Listed are 7 crystals that contain tin with their shear modulus and minimum direct gap, as calculated with PBEsol in the unnamed code.

```
crystal,structure,shear modulus (GPa),minimum direct gap (eV)
GeSnO4,P-42_1m,105.1,0.98
SnC,wurtzite,89.8,0.96
ZrSn3S8,R-3m,24.4,0.65
ThNiSn,half-Heusler,52.2,0.27
Hf2SnO6,C2,8.0,3.67
SnO2,rutile,88.2,0.92
Zn3CdSn2O8,Pm,42.8,0.71
```

The shear modulus varies without clear regard to the minimum direct gap.